## Calculated minimum direct gap, electron affinity and ionisation energy for films that contain gallium

The table below lists the minimum direct gap, electron affinity and ionisation energy of 6 films that contain gallium, all calculated with PBE+D3(BJ) in SIESTA 5.4.2. These calculations start from structures that had already been relaxed with PBE.

```
crystal           crystal structure    film  minimum direct gap (eV)  electron affinity (eV)  ionisation energy (eV)
Ca4LiGaAs4(010)                  Cm   6.4 Å                      0.5                    2.79                    3.22
GaAlSb2(010)                 Pmc2_1  22.7 Å                      0.6                    3.82                    4.46
Al2Ga3Sb5(100)                I-4m2   8.8 Å                      0.7                    3.85                    4.54
Ga3AlAs4(010)                    Cm   6.1 Å                      0.6                    4.63                    5.01
AlGa2B2P5(11-20)                R3m   7.2 Å                      1.1                    4.29                    5.25
Ga2O3(0001)                    R-3c   9.1 Å                      2.6                    4.23                    6.80
```

As a rough rule in this table, the ionisation energy is higher for crystals whose minimum direct gap is larger, although not every pair follows it. The trend breaks for Al2Ga3Sb5(100) relative to Ga3AlAs4(010), where a larger minimum direct gap (0.7 eV rather than 0.6 eV) comes with an ionisation energy that is lower, namely 4.54 eV rather than 5.01 eV. The ionisation energy is highest for Ga2O3(0001), at 6.80 eV, and lowest for Ca4LiGaAs4(010), at 3.22 eV.